Lattice thermal conductivity at 300 K, bulk modulus, elastic constant C11 and mean nearest-neighbour distance across crystals that contain arsenic

The table lists lattice thermal conductivity at 300 K, bulk modulus, elastic constant C11 and mean nearest-neighbour distance for 7 crystals that contain arsenic. All values were calculated with PBEsol in VASP 6.6.1.

| crystal | structure | lattice thermal conductivity at 300 K (W/(m K)) | bulk modulus (GPa) | C11 (GPa) | mean nearest-neighbour distance (Å) |
|---|---|---|---|---|---|
| KNa2As | Heusler | 0.8 | 23 | 37.8 | 3.173 |
| BaLiAs | P-6m2 | 3.3 | 38 | 78.2 | 2.878 |
| Al3Sb2As | P3m1 | 27.1 | 58 | 104.0 | 2.564 |
| Ga4As3P | P-43m | 33.4 | 73 | 115.5 | 2.405 |
| Al3Ga2As3P2 | R3m | 31.5 | 77 | 142.9 | 2.404 |
| Al4AsP3 | P3m1 | 41.8 | 83 | 146.0 | 2.383 |
| BAs | wurtzite | 908.9 | 141 | 332.1 | 2.063 |

Ranking by bulk modulus gives the ranking by mean nearest-neighbour distance in exact reverse.